Basal-plane thermal expansion coefficient at 300 K and isotopically pure lattice thermal conductivity at 300 K of crystals that contain scandium

For 15 crystals that contain scandium, the basal-plane thermal expansion coefficient at 300 K and isotopically pure lattice thermal conductivity at 300 K were obtained from PBEsol calculations carried out in VASP, and the results are compiled below.

```
crystal           basal-plane thermal expansion coefficient at 300 K (×10⁻⁶/K)  lattice thermal conductivity at 300 K, single isotopes (W/(m K))
Y2ScGaN4 (R-3m)                                                           10.9                                                               4.3
RbScS2 (R-3m)                                                             13.5                                                               4.5
YScGaN3 (P3m1)                                                            10.4                                                               5.2
ScCuS2 (P3m1)                                                              9.9                                                               5.3
Y2ScAlN4 (R-3m)                                                            9.8                                                               6.7
Sc2GaInN4 (R-3m)                                                           9.7                                                               6.8
YScAlN3 (P3m1)                                                             9.0                                                               8.2
YScInN3 (P3m1)                                                             8.9                                                               8.7
KScO2 (R-3m)                                                              11.4                                                               9.2
YSc2InN4 (R-3m)                                                            9.0                                                               9.4
Sc2GaN3 (P-3m1)                                                            8.8                                                              10.7
Sc2InN3 (P-3m1)                                                            8.5                                                              12.0
Sc2InN3 (I4/mmm)                                                           9.1                                                              15.9
Sc2AlN3 (P-3m1)                                                            7.7                                                              23.1
ScAl2N3 (P3m1)                                                             3.1                                                              88.1
```

As a general tendency, crystals whose basal-plane thermal expansion coefficient at 300 K is larger have a lower isotopically pure lattice thermal conductivity at 300 K. This tendency is not followed by KScO2 and Y2ScAlN4. Although the basal-plane thermal expansion coefficient at 300 K of KScO2 is larger (11.4 ×10⁻⁶/K against 9.8 ×10⁻⁶/K), its isotopically pure lattice thermal conductivity at 300 K of 9.2 W/(m K) is higher than the 6.7 W/(m K) of Y2ScAlN4.